Minimum direct gap and volume per atom across a set of crystals that contain germanium

Below are the minimum direct gap and volume per atom of 15 crystals that contain germanium. All values were calculated with LDA using SIESTA.

```
crystal        structure  minimum direct gap (eV)  volume per atom (Å³)
LiGeBO4              I-4                    4.970                 9.702
Si3GeO8             Cmmm                    3.795                 8.087
Li2WGeO6             R-3                    3.075                 9.385
GeO2            P6_3/mmc                    2.404                21.007
MgZnGe4O10          Amm2                    2.029                10.694
SiGe5N8            F-43m                    1.790                 9.665
GeS2              P3_121                    1.482                21.671
SiGe                 R3m                    0.738                21.137
GeSnSeS               Pm                    0.675                22.712
Si3Ge               Pmma                    0.562                20.571
SiGe                Pmma                    0.537                21.199
NaAlGe      half-Heusler                    0.420                20.270
Si5Ge3             P-43m                    0.396                20.765
GeSb2Te3Se           R3m                    0.303                28.605
Ge3Te2Se           P-3m1                    0.252                24.593
```

As a rough rule here, the larger the volume per atom, the smaller the minimum direct gap. A case that breaks the pattern is GeS2 next to NaAlGe. Its volume per atom is larger, 21.671 Å³ compared with 20.270 Å³, and still its minimum direct gap is larger, 1.482 eV compared with 0.420 eV. The volume per atom ranges from 8.087 Å³ for Si3GeO8 up to 28.605 Å³ for GeSb2Te3Se.